Crystals that contain iron: net spin moments per atom

Let's look at 13 crystals that contain iron. We use CP2K 2026.2 with PBEsol to calculate their net spin moments per atom, and the table sums them up. Before these calculations, we relax the crystal structures with a different method, r2SCAN. We work out the mean atomic mass from the formula, so it isn't a result of the calculations.

| crystal | net moment per atom (μB) | mean atomic mass (u) |
|---|---|---|
| FeF2 (rutile) | 0.00 | 31 |
| Ba2NbFeO6 (P4/mmm) | 0.43 | 52 |
| Ba2NbFeO6 (Fm-3m) | 0.50 | 52 |
| KHf2FeO6 (Amm2) | 0.50 | 55 |
| TaFeO4 (P2_1/c) | 0.82 | 50 |
| LiFeSb (P4/nmm) | 0.85 | 62 |
| SrYFe2O5 (P4/mmm) | 0.85 | 41 |
| Fe2Ni9Pt (Cmmm) | 0.99 | 70 |
| MnFeNi3Pd3 (Pmmm) | 1.24 | 76 |
| FePd (CsCl type) | 1.73 | 81 |
| FePt (CsCl type) | 1.75 | 125 |
| Fe3As (P6_3/mmc) | 1.91 | 61 |
| Fe7Co (Fm-3m) | 2.50 | 56 |

Of all these crystals, FeF2 shows the smallest net spin moment per atom at 0.00 μB, while Fe7Co reaches 2.50 μB, the largest net spin moment per atom here. When the net spin moment per atom goes up, the mean atomic mass mostly goes up with it. Take Fe7Co and MnFeNi3Pd3. The net spin moment per atom of Fe7Co is larger, 2.50 μB against 1.24 μB, but its mean atomic mass, 56 u, is lower than that of MnFeNi3Pd3, 76 u. We also see it for SrYFe2O5 compared with KHf2FeO6: SrYFe2O5 has the larger net spin moment per atom, 0.85 μB to 0.50 μB, while its mean atomic mass of 41 u is lower than the 55 u we get for KHf2FeO6. The 5 crystals that contain oxygen have a mean net spin moment per atom of 0.62 μB, and the others have one of 1.37 μB. FePd and FePt have almost the same net spin moment per atom, 1.73 μB and 1.75 μB, but their mean atomic mass differs clearly: 81 u against 125 u.